We calculated the volume per atom, net spin moment per atom outside the frozen 4f shells and formation energy of 12 crystals of three elements with PBE. The calculations used VASP 6.6.1. The table gives the results. The column for mean atomic mass is derived from the formula rather than calculated.

| crystal | structure | volume per atom (Å³) | net moment per atom, without frozen 4f (μB) | mean atomic mass (u) | formation energy (eV/atom) |
|---|---|---|---|---|---|
| Tm4MnS7 | Cm | 21.3 | 0.00 | 80 | -2.08 |
| TmAl4Ni | Cmcm | 17.0 | 0.00 | 56 | -0.54 |
| Ho3Al10Ni | Pmmm | 19.6 | 0.00 | 59 | -0.39 |
| Er4NiGe | P4/mcc | 24.2 | 0.00 | 133 | -0.42 |
| TbCoHg | Pnma | 20.0 | 0.04 | 139 | -0.16 |
| PrMnB4 | Pbam | 10.4 | 0.16 | 40 | -0.47 |
| Tb2InCo2 | P4/mbm | 20.1 | 0.17 | 110 | -0.28 |
| Ho2MgCo2 | Cmmm | 20.9 | 0.30 | 94 | -0.20 |
| NdNi9Au2 | R-3m | 13.5 | 0.32 | 89 | -0.10 |
| Ho4Mn7Sn6 | Im-3m | 20.3 | 0.78 | 103 | -0.19 |
| DyGa6Fe6 | Immm | 14.2 | 0.84 | 70 | -0.31 |
| Tb3Mn8Sn4 | P6_3mc | 18.4 | 0.98 | 93 | -0.16 |

The highest formation energy in the table belongs to NdNi9Au2 (-0.10 eV/atom). The lowest formation energy belongs to Tm4MnS7 (-2.08 eV/atom). Net spin moment per atom outside the frozen 4f shells and formation energy mostly rise together. A larger net spin moment per atom outside the frozen 4f shells usually comes with a higher formation energy. DyGa6Fe6 and TbCoHg go against this trend. The net spin moment per atom outside the frozen 4f shells of DyGa6Fe6 is larger (0.84 μB against 0.04 μB). Yet its formation energy is lower: -0.31 eV/atom against -0.16 eV/atom. With PBE, calculated volumes usually exceed measured ones slightly. The densities are correspondingly slightly low.